Computed elastic constant C33, Poisson's ratio, Debye temperature and volume per atom in crystals of space group P-6m2

Below are 10 crystals of space group P-6m2. Their elastic constant C33, Poisson's ratio, Debye temperature and volume per atom come from PET-OMAD-S calculations run in UPET.

| crystal | C33 (GPa) | Poisson's ratio | elastic Debye temperature (K) | volume per atom (Å³) |
|---|---|---|---|---|
| NiIrRu2 | 522 | 0.292 | 449 | 12.92 |
| Ta2VN3 | 743 | 0.225 | 627 | 9.96 |
| KIn6Ag4 | 72 | 0.332 | 189 | 23.13 |
| Nb4Se3S | 258 | 0.308 | 380 | 16.73 |
| Mo2SiC | 455 | 0.263 | 613 | 12.22 |
| ZrHf3N4 | 468 | 0.242 | 511 | 11.44 |
| NbAlC2 | 494 | 0.302 | 637 | 10.70 |
| Mg2Cd3Ag3 | 141 | 0.290 | 265 | 18.36 |
| TiMo3N4 | 669 | 0.235 | 763 | 9.70 |
| Ta2NbN3 | 700 | 0.238 | 585 | 10.65 |

On the whole, the volume per atom falls as the Debye temperature rises: where the Debye temperature is higher, the volume per atom tends to be smaller. Compare Mo2SiC and ZrHf3N4: the Debye temperature is 613 K for Mo2SiC and 511 K for ZrHf3N4, while the volume per atom is 12.22 Å³ and 11.44 Å³. So here the higher Debye temperature goes with the larger volume per atom. Split by whether they contain nitrogen, the crystals give mean Debye temperatures of 622 K (the 4 that do) and 422 K (the rest).